We consider 9 crystals of space group Amm2 that contain phosphorus. Their band gap and formation energy were calculated at the LDA level with CP2K 2026.2 and are listed in the table. The column for the mean atomic mass is derived from the formula rather than from the calculations.

| crystal | band gap (eV) | formation energy (eV/atom) | mean atomic mass (u) |
|---|---|---|---|
| In8As5P3 | 0.0 | -0.2098 | 86.6 |
| Mg6SnP | 0.0 | -0.0481 | 36.9 |
| Ga2PN | 0.0 | 0.0254 | 46.1 |
| B4SbP3 | 0.5 | -0.1444 | 32.2 |
| Al8As5P3 | 1.4 | -0.5467 | 42.7 |
| AlIn3P4 | 1.0 | -0.3100 | 61.9 |
| AlB5P3N3 | 0.4 | -0.2452 | 18.0 |
| GaB5P3N3 | 0.4 | -0.1920 | 21.6 |
| Cd2Ag2AsPO8 | 0.5 | -1.3797 | 48.2 |

As a rule, though not without exceptions, the crystals with the higher formation energies show the smaller band gaps. Compared with In8As5P3, B4SbP3 has a higher formation energy (-0.1444 eV/atom versus -0.2098 eV/atom) but a band gap that is larger (0.5 eV versus 0.0 eV), contrary to the general tendency.